Table of substitution energy, maximum gap near the Fermi level and change in volume per atom: point defects in crystals that contain tellurium

Below are the substitution energy, maximum gap near the Fermi level and change in volume per atom of 9 point defects in crystals that contain tellurium, as calculated using PBE+D3(BJ) in VASP 6.6.1.

| crystal | crystal structure | defect | substitution energy (eV) | max. gap near the Fermi level (eV) | change in volume (%) |
|---|---|---|---|---|---|
| ScSbTeSe2 | R3m | I-doped, cell of 35 atoms | 0.959 | 0.457 | 1.213 |
| W3MoTe4Se4 | Pmm2 | As-doped, cell of 24 atoms | 0.667 | 0.349 | −2.240 |
| Sb2Te2S | R3m | Bi-doped, cell of 35 atoms | 1.055 | 0.477 | −0.437 |
| W3MoTe2Se6 | P3m1 | As-doped, cell of 48 atoms | 0.441 | 0.614 | −0.936 |
| ZnSnTe2 | R3m | Hg-doped, cell of 28 atoms | 0.576 | 0.226 | 1.488 |
| WMoTe2Se2 | P3m1 | Br-doped, cell of 24 atoms | 1.100 | 0.512 | −0.211 |
| W2TeSe3 | P3m1 | Ta-doped, cell of 24 atoms | −0.870 | 0.598 | 0.473 |
| Al4TeSeS2 | P3m1 | P-doped, cell of 32 atoms | 1.928 | 0.628 | −0.911 |
| WTeSe | P6_3mc | I-doped, cell of 24 atoms | 0.924 | 0.545 | −0.405 |

In this table there is no clear relationship between change in volume per atom and substitution energy. Only neutral defects are considered. Their energies assume exchange of atoms with the pure elements.